Calculated mean nearest-neighbour distance, formation energy and Young's modulus of crystals of space group I4mm

Calculated values of mean nearest-neighbour distance, formation energy and Young's modulus are given for 14 crystals of space group I4mm. All calculations were carried out in UPET 0.3.1 at the PET-OMat-S level. Calculations of this kind do not show whether all of these crystals can be made, and some of them exist only on paper.

| crystal | mean nearest-neighbour distance (Å) | formation energy (eV/atom) | Young's modulus (GPa) |
|---|---|---|---|
| HfTiNbN3 | 2.1551 | -1.52 | 309.8 |
| Ni2Pt2Si3Ge | 2.3987 | -0.42 | 139.2 |
| CoPdRuSi6 | 2.3761 | -0.33 | 93.9 |
| Fe2Co2Ni3Pt | 2.5189 | -0.05 | 183.3 |
| LaGa3Rh | 2.6311 | -0.70 | 63.5 |
| Co3Ni2Pd2 | 2.5106 | 0.04 | 207.2 |
| TiTaWC3 | 2.1428 | -0.49 | 445.8 |
| CoPtRuSi6 | 2.3783 | -0.41 | 109.7 |
| AgAu5Pt6 | 2.8168 | -0.01 | 80.7 |
| NaPtGe3 | 2.6558 | -0.28 | 37.1 |
| TiNb2CN2 | 2.1565 | -1.06 | 385.3 |
| ZrHfZn6 | 2.7650 | -0.18 | 114.7 |
| HfTiCu2Ge2 | 2.5915 | -0.44 | 176.2 |
| AlRhRu | 2.5776 | -0.40 | 213.4 |

The Young's moduli range from 37.1 GPa for NaPtGe3 to 445.8 GPa for TiTaWC3. An inverse relation between Young's modulus and mean nearest-neighbour distance is observed: a higher Young's modulus mostly goes with a smaller mean nearest-neighbour distance. This does not hold for AlRhRu compared with CoPdRuSi6. With a higher Young's modulus, 213.4 GPa versus 93.9 GPa, AlRhRu nonetheless has a larger mean nearest-neighbour distance, 2.5776 Å versus 2.3761 Å. The 4 crystals that contain titanium have a mean Young's modulus of 329.3 GPa, against 124.3 GPa for the rest.